# Worked example: density and mean nearest-neighbour distance of crystals that contain niobium

This exercise uses 11 crystals that contain niobium. Their density and mean nearest-neighbour distance come from calculations with PET-OMat-S+D3(BJ) in UPET. Unlike the other values, the mean atomic mass follows directly from the formula.

| crystal | mean atomic mass (u) | density (g/cm³) | mean nearest-neighbour distance (Å) |
|---|---|---|---|
| NbVO5 (Cm) | 31.98 | 3.925 | 1.7933 |
| YNbO4 (P2/c) | 40.97 | 5.507 | 1.9887 |
| TaNb2VO10 (P-4) | 41.26 | 4.837 | 1.7975 |
| K2NaNb3S9 (P3m1) | 44.56 | 3.188 | 2.4889 |
| Nb2BiSbCl16 (C2) | 54.19 | 3.112 | 2.3945 |
| Ba3SrNb2O9 (P6_3/mmc) | 55.29 | 5.438 | 2.1785 |
| La2TaNbO8 (C2) | 56.64 | 6.791 | 1.9949 |
| TaNbAg2O6 (R3) | 58.56 | 7.904 | 2.0389 |
| TaNb3P4 (C2) | 72.95 | 7.776 | 2.5156 |
| NbBiBr8 (C2/m) | 94.11 | 4.807 | 2.6118 |
| TaNbSb2 (Imm2) | 129.34 | 10.338 | 2.7741 |

- The mean nearest-neighbour distance and the mean atomic mass mostly rise together. A crystal with a larger mean nearest-neighbour distance usually has a higher mean atomic mass.
- Not every pair follows the trend. Take K2NaNb3S9 and La2TaNbO8, with a mean nearest-neighbour distance of 2.4889 Å and 1.9949 Å. The mean atomic mass values are 44.56 u and 56.64 u. So the mean atomic mass of K2NaNb3S9 is lower, against the trend.
- Compare Nb2BiSbCl16 and TaNbAg2O6 as well. The mean nearest-neighbour distance is 2.3945 Å for Nb2BiSbCl16 and 2.0389 Å for TaNbAg2O6. The larger mean nearest-neighbour distance thus belongs to Nb2BiSbCl16. Even so, the mean atomic mass of Nb2BiSbCl16 (54.19 u) is lower than that of TaNbAg2O6 (58.56 u).
- TaNbSb2 has the largest mean nearest-neighbour distance in the table, 2.7741 Å. The smallest mean nearest-neighbour distance belongs to NbVO5, with 1.7933 Å.